We report the gap between filled and empty levels and maximum atomic spin moment of 7 point defects in crystals that contain sulfur. Every value results from a calculation with mBJ in VASP 6.6.1. A preceding relaxation with PBEsol provides the crystal structures used here.

```
crystal     crystal structure                            defect  gap between filled and empty levels (eV)  max. spin moment of an atom (μB)
Zn4SeS3                  Pmm2        As-doped, cell of 32 atoms                                     0.595                              0.32
CdZnS2                   P3m1                            25% Sb                                     0.428                              0.28
ZnS               zinc blende  H interstitial, cell of 33 atoms                                     1.490                              0.31
Zn2SeS                    R3m        Sb-doped, cell of 28 atoms                                     0.921                              0.32
Zn3HgSe2S2               Amm2                          12.5% Sb                                     0.016                              0.26
CsHSO4                 P2_1/c         F-doped, cell of 28 atoms                                     4.975                              0.34
MgSO4                    Pnma                           6.25% N                                     4.700                              0.61
```

A larger maximum atomic spin moment mostly goes with a larger gap between filled and empty levels in this set. The trend does not hold for As-doped Zn4SeS3 and the H interstitial in ZnS. Although the maximum atomic spin moment of As-doped Zn4SeS3 is larger (0.32 μB against 0.31 μB), its gap between filled and empty levels is smaller (0.595 eV against 1.490 eV). The gap between filled and empty levels ranges from 0.016 eV for Zn3HgSe2S2 with 12.5% Sb to 4.975 eV for F-doped CsHSO4.